## Table of effective electron mass and band gap for a set of crystals of space group R3m

For this screening we calculated the effective electron mass and band gap of 6 crystals of space group R3m using AM05 as implemented in VASP, and the results are collected in the table. Structural relaxation was done in a separate step with PBE, ahead of these calculations. One column, the mean atomic mass, is simply worked out from the formula rather than calculated.

```
crystal    mean atomic mass (u)  electron mass (mₑ)  band gap (eV)
Hf4SeS7                    84.8               0.295          0.502
Sn4SeS7                    64.9               0.425          0.951
KNbO3                      36.0               0.932          2.424
AlGa2B2P5                  34.3               0.439          0.669
Si2GeN4                    26.4               0.375          2.463
Si6GeC7                    23.2               0.413          1.608
```

The effective electron mass does not follow the band gap in any obvious way here. The effective electron mass spans from 0.295 mₑ for Hf4SeS7 up to 0.932 mₑ for KNbO3. AM05 tends to underestimate band gaps compared with measurement.